For 15 crystals that contain selenium, the table reports the mean nearest-neighbour distance, density and band gap. All entries come from PBEsol calculations that we run in VASP.

```
crystal       structure  mean nearest-neighbour distance (Å)  density (g/cm³)  band gap (eV)
GaIn2Cu3Se6       P-4m2                                2.432             5.73           0.00
Ga2TeSe2         I4_1md                                2.450             5.01           1.57
MgCdHg2SeS3          Pm                                2.514             5.83           0.24
Te5Se7               P1                                2.563             6.02           0.00
Cd5TeSeS3           R3m                                2.571             5.28           0.00
Th2SeSO2           P4mm                                2.598             9.33           0.75
CaMn2Se4         spinel                                2.601             4.58           0.00
Ge6TeSe5             Cm                                2.671             5.85           0.28
Sc2In2Te3Se3       Imm2                                2.746             5.70           0.00
KSc2AgSe4          P2/m                                2.750             4.94           0.90
Sn6Te3SeS4           P1                                2.754             5.55           0.00
Hg2Pb3Se5          C2/m                                2.907             9.01           0.00
Sn7Se5S2           C2/m                                2.917             5.98           0.00
Mg4SnTe4Se          R3m                                2.918             5.17           0.17
CdPb3Se3S           R3m                                2.931             7.97           0.34
```

In this set, the density does not follow the mean nearest-neighbour distance in any evident way. The density separates Sn7Se5S2 (5.98 g/cm³) from CdPb3Se3S (7.97 g/cm³), even though their mean nearest-neighbour distance nearly matches (2.917 Å and 2.931 Å).